For 14 crystals of the CdI2 type that contain selenium, the density and mean nearest-neighbour distance are given in the following table. The values were obtained from calculations with LDA in SIESTA. The mean atomic mass in the table is not a result of the calculations. It follows directly from the formula.

| crystal | density (g/cm³) | mean atomic mass (u) | mean nearest-neighbour distance (Å) |
|---|---|---|---|
| TaSe2 | 9.23 | 113.0 | 2.577 |
| HfSe2 | 7.98 | 112.1 | 2.642 |
| RuSe2 | 7.66 | 86.3 | 2.477 |
| MoSe2 | 7.16 | 84.6 | 2.546 |
| NiSe2 | 6.88 | 72.2 | 2.381 |
| NbSe2 | 6.73 | 83.6 | 2.592 |
| VSe2 | 6.29 | 69.6 | 2.458 |
| ZnSe2 | 6.28 | 74.4 | 2.575 |
| SnSe2 | 6.14 | 92.2 | 2.732 |
| GeSe2 | 5.85 | 76.9 | 2.587 |
| ZrSe2 | 5.81 | 83.1 | 2.667 |
| Se2C | 5.80 | 56.7 | 2.265 |
| TiSe2 | 5.60 | 68.6 | 2.533 |
| SiSe2 | 4.99 | 62.0 | 2.466 |

The largest mean nearest-neighbour distance in the table is found for SnSe2 (2.732 Å), and the smallest mean nearest-neighbour distance for Se2C (2.265 Å). When the crystals are compared in pairs, the one with the higher mean atomic mass usually also has the larger mean nearest-neighbour distance. The trend does not hold everywhere. Compared with ZrSe2, TaSe2 has a higher mean atomic mass (113.0 u against 83.1 u), but its mean nearest-neighbour distance is smaller (2.577 Å against 2.667 Å). The series TiSe2 2.533 Å, ZrSe2 2.667 Å, HfSe2 2.642 Å shows that moving one element down its group of the periodic table does not always shift the mean nearest-neighbour distance the same way.